## Minimum direct gaps in a set of crystals of three elements

This entry holds the minimum direct gaps of 6 crystals of three elements, as calculated with PBE+D3(BJ) in Quantum ESPRESSO 7.5. Structural relaxation was done beforehand with r2SCAN. The mean atomic masses were worked out from the formulas alone.

```
crystal            minimum direct gap (eV)  mean atomic mass (u)
Ag2CO3 (P6_3/mmc)                    0.910                 45.96
Ca2PbO4 (Pbam)                       1.824                 50.19
K3LaI6 (Fm-3m)                       3.183                101.76
Na2CO3 (P6_3/mmc)                    3.438                 17.66
K3LaBr6 (Fm-3m)                      3.784                 73.56
K3LaCl6 (Fm-3m)                      4.511                 46.89
```

K3LaCl6 has the largest minimum direct gap here, at 4.511 eV, and Ag2CO3 the smallest, at 0.910 eV. In this table I see no clear relation between mean atomic mass and minimum direct gap. Down the group the minimum direct gap decreases step by step: K3LaCl6 4.511 eV, K3LaBr6 3.784 eV, K3LaI6 3.183 eV. Averaged over the 3 crystals that contain potassium, the minimum direct gap is 3.826 eV. For the rest it is 2.057 eV.